Formation energy, elastic constant C12, elastic constant C11 and minimum optical phonon frequency of crystals with the antifluorite structure

For 8 crystals with the antifluorite structure, the formation energy, elastic constant C12, elastic constant C11 and minimum optical phonon frequency were calculated with r2SCAN. The program used was GPAW. The table below shows the results.

| crystal | formation energy (eV/atom) | C12 (GPa) | C11 (GPa) | min. optical phonon at Γ (cm⁻¹) |
|---|---|---|---|---|
| Ag2Pb | 0.274 | 59.1 | 52.89 | 80.9 |
| Zn2Ge | 0.081 | 64.6 | 92.53 | 127.6 |
| Mg2Si | −0.209 | 23.4 | 128.59 | 264.0 |
| Mg2Sn | −0.263 | 25.3 | 89.29 | 194.5 |
| Ba2Si | −0.401 | 8.5 | 50.90 | 77.2 |
| Ga2Pt | −0.650 | 124.3 | 156.91 | 163.4 |
| Al2Ir | −0.771 | 124.6 | 204.54 | 242.1 |
| Al2Pt | −0.948 | 116.0 | 188.68 | 236.3 |

In general, the elastic constant C11 is higher where the minimum optical phonon frequency is higher, although there are exceptions. Compare Mg2Si and Al2Pt. Mg2Si has the higher minimum optical phonon frequency, 264.0 cm⁻¹ against 236.3 cm⁻¹. Its elastic constant C11, however, is lower: 128.59 GPa against 188.68 GPa. Mg2Si has the highest minimum optical phonon frequency, 264.0 cm⁻¹. Ba2Si has the lowest, 77.2 cm⁻¹.